### Table of gap between filled and empty levels and maximum atomic spin moment for point defects in crystals that contain silicon

This table gives gap between filled and empty levels and maximum atomic spin moment for 7 point defects in crystals that contain silicon. The values are not measured. They were calculated with PBE+D4, using CP2K. The structures used here are not relaxed with the same method. They were relaxed earlier with PBEsol.

| crystal | crystal structure | defect | gap between filled and empty levels (eV) | max. spin moment of an atom (μB) |
|---|---|---|---|---|
| Si2CO6 | C2 | 25% Sb | 0.59 | 0.493 |
| MgSiO3 | C2/m | 25% Sb | 0.57 | 0.888 |
| Si3N4 | P31c | N vacancy (site 1 of 4), cell of 27 atoms | 0.51 | 0.492 |
| MgSiN2 | I-42d | Si vacancy, cell of 31 atoms | 0.50 | 0.862 |
| Si3C3N8 | Pm | N vacancy (site 4 of 8), cell of 41 atoms | 0.00 | 0.471 |
| SiO2 | P3_121 | Ga-doped, cell of 27 atoms | 0.00 | 0.197 |
| ZnSiN2 | R3m | 7.14% C, −1.2% biaxial strain in the (0001) plane | 0.00 | 0.381 |

The maximum atomic spin moment and the gap between filled and empty levels tend to rise together: a larger maximum atomic spin moment usually goes with a larger gap between filled and empty levels. Compare MgSiO3 with 25% Sb and Si2CO6 with 25% Sb. MgSiO3 with 25% Sb has the larger maximum atomic spin moment, 0.888 μB against 0.493 μB. Its gap between filled and empty levels, however, is smaller: 0.57 eV against 0.59 eV.